**Ionisation energy and electron affinity of films with (110) faces**

Below are the ionisation energy and electron affinity for 10 films with (110) faces, calculated with PBE as implemented in SIESTA. Before these calculations, all structures had been relaxed with r2SCAN.

```
crystal        crystal structure    film  ionisation energy (eV)  electron affinity (eV)
YN(110)                rock salt   6.9 Å                     2.5                   1.467
MgO(110)             zinc blende  11.4 Å                     5.2                   2.268
Ba2YNbO6(110)              Fm-3m   9.0 Å                     5.0                   2.630
BaSrSi4(110)              C222_1  13.3 Å                     3.0                   2.968
Al2AsP(110)               Pmn2_1  10.2 Å                     5.3                   3.600
ZrCoSb(110)         half-Heusler  10.8 Å                     3.7                   3.664
GaSb(110)            zinc blende   8.8 Å                     4.4                   3.773
AlAs(110)            zinc blende  14.1 Å                     5.2                   4.300
Cs2PtBr6(110)              Fm-3m   7.8 Å                     6.2                   4.667
GeO2(110)                 rutile  12.5 Å                     7.7                   6.176
```

As a rough rule in this table, the electron affinity is larger for crystals whose ionisation energy is higher, although not every pair follows it. One pair that goes against the trend is MgO(110) and ZrCoSb(110). The ionisation energy is 5.2 eV for MgO(110) and 3.7 eV for ZrCoSb(110), while the electron affinity is 2.268 eV and 3.664 eV, so the electron affinity of MgO(110) is smaller despite its higher ionisation energy. A further case that does not fit is Al2AsP(110) compared with GaSb(110): even with the higher ionisation energy of the two, 5.3 eV against 4.4 eV, Al2AsP(110) shows a smaller electron affinity of 3.600 eV, while GaSb(110) sits at 3.773 eV.